We report the density and volume per atom of 16 crystals of three elements, calculated at the PBE level with VASP. The formula alone determines the mean atomic mass listed in the table.

```
crystal   structure  mean atomic mass (u)  density (g/cm³)  volume per atom (Å³)
HfW3B2       P6/mmm                   125            14.66                  14.2
AgAu3P        Pm-3m                   146            11.50                  21.1
ZrHfP4        F-43m                    66             6.82                  16.0
SnBi2O5        I4mm                    77             6.60                  19.4
MgCd2Se3     I4/mmm                    81             5.88                  22.9
Ga3BO3        Pm-3m                    38             5.77                  11.0
PrGaSe2    P6_3/mmc                    92             5.36                  28.5
Ga4Sb3P        P3m1                    84             5.07                  27.7
Ga3Sb2P        P3m1                    81             4.97                  26.9
MgCd3Se4       Cmm2                    85             4.82                  29.1
ZnBe2Se3         Cm                    53             4.56                  19.4
Al2Cd3P4       R-3m                    57             3.67                  25.9
AlGa2P3      P6_3mc                    43             3.44                  20.9
Sr2MgAl3   P6_3/mmc                    47             3.09                  25.1
Mg5ZnS6        P31m                    32             2.33                  22.5
Na4AlO         Immm                    22             1.46                  25.6
```

With 14.66 g/cm³, the density of HfW3B2 is the highest in the set. At the other end, Na4AlO has 1.46 g/cm³. Crystals with a higher mean atomic mass tend to have a higher density as well. An exception is MgCd3Se4, whose mean atomic mass of 85 u exceeds that of ZrHfP4 (66 u), yet whose density (4.82 g/cm³) is lower than that of ZrHfP4 (6.82 g/cm³). Because density is mean atomic mass over volume per atom, the larger volume per atom of MgCd3Se4 (29.1 Å³, against 16.0 Å³ for ZrHfP4) makes it less dense than ZrHfP4, even though its atoms are heavier. The 4 crystals that contain aluminium have a mean density of 2.92 g/cm³, the others 6.53 g/cm³.

Volumes from PBE are usually slightly larger than measured ones, so densities come out slightly too low.